Using VASP 6.6.1 with PBEsol, we calculated the mean nearest-neighbour distance, density, density of states near the Fermi level and formation energy of 9 crystals of space group I4/mmm. Here are the numbers.

```json
[
  {"crystal": "Lu2CuO4", "mean nearest-neighbour distance (Å)": 2.068, "density (g/cm³)": 9.7, "DOS within 0.2 eV of the Fermi level (states/eV per atom)": 0.10, "formation energy (eV/atom)": -2.719},
  {"crystal": "HfF2", "mean nearest-neighbour distance (Å)": 2.282, "density (g/cm³)": 10.0, "DOS within 0.2 eV of the Fermi level (states/eV per atom)": 0.53, "formation energy (eV/atom)": -2.213},
  {"crystal": "Zr2TaN3", "mean nearest-neighbour distance (Å)": 2.218, "density (g/cm³)": 9.9, "DOS within 0.2 eV of the Fermi level (states/eV per atom)": 0.35, "formation energy (eV/atom)": -1.664},
  {"crystal": "YScGe", "mean nearest-neighbour distance (Å)": 2.919, "density (g/cm³)": 5.1, "DOS within 0.2 eV of the Fermi level (states/eV per atom)": 1.27, "formation energy (eV/atom)": -0.796},
  {"crystal": "TiVGe", "mean nearest-neighbour distance (Å)": 2.561, "density (g/cm³)": 6.5, "DOS within 0.2 eV of the Fermi level (states/eV per atom)": 0.57, "formation energy (eV/atom)": -0.629},
  {"crystal": "TaAl2Co", "mean nearest-neighbour distance (Å)": 2.675, "density (g/cm³)": 8.5, "DOS within 0.2 eV of the Fermi level (states/eV per atom)": 1.00, "formation energy (eV/atom)": -0.080},
  {"crystal": "Nb3Cu2", "mean nearest-neighbour distance (Å)": 2.662, "density (g/cm³)": 8.8, "DOS within 0.2 eV of the Fermi level (states/eV per atom)": 0.61, "formation energy (eV/atom)": 0.036},
  {"crystal": "Cu4Ag3", "mean nearest-neighbour distance (Å)": 2.572, "density (g/cm³)": 10.0, "DOS within 0.2 eV of the Fermi level (states/eV per atom)": 0.29, "formation energy (eV/atom)": 0.049},
  {"crystal": "Al5Cd2", "mean nearest-neighbour distance (Å)": 2.875, "density (g/cm³)": 4.8, "DOS within 0.2 eV of the Fermi level (states/eV per atom)": 0.37, "formation energy (eV/atom)": 0.081}
]
```

On the whole, the density of states near the Fermi level goes up with the mean nearest-neighbour distance: where the mean nearest-neighbour distance is larger, the density of states near the Fermi level is mostly higher too. One exception is Cu4Ag3 compared with HfF2: Cu4Ag3 has the larger mean nearest-neighbour distance of the two (2.572 Å against 2.282 Å), yet its density of states near the Fermi level is lower (0.29 states/eV per atom against 0.53 states/eV per atom). The highest density of states near the Fermi level in the table belongs to YScGe (1.27 states/eV per atom), and the lowest to Lu2CuO4 (0.10 states/eV per atom). The 3 crystals that contain copper have a mean density of states near the Fermi level of 0.33 states/eV per atom, compared with 0.68 states/eV per atom for the others.